Listed below are 6 crystals of space group Pmn2_1 that contain phosphorus with their band gaps. These are calculated values, obtained with LDA in GPAW. The structures were not relaxed in these calculations but had been relaxed with PBEsol before. The mean atomic mass in the table is not a result of the calculations. It follows directly from the formula.

| crystal | mean atomic mass (u) | band gap (eV) |
|---|---|---|
| Mn2CoNiP2 | 48.24 | 0.00 |
| Co2W2BP | 87.89 | 0.00 |
| Cs4PF | 96.94 | 0.00 |
| FePCl | 40.76 | 0.44 |
| Al2AsP | 39.96 | 1.60 |
| Li3PO4 | 14.47 | 5.97 |

Crystals with a larger band gap tend, on the whole, to have a lower mean atomic mass.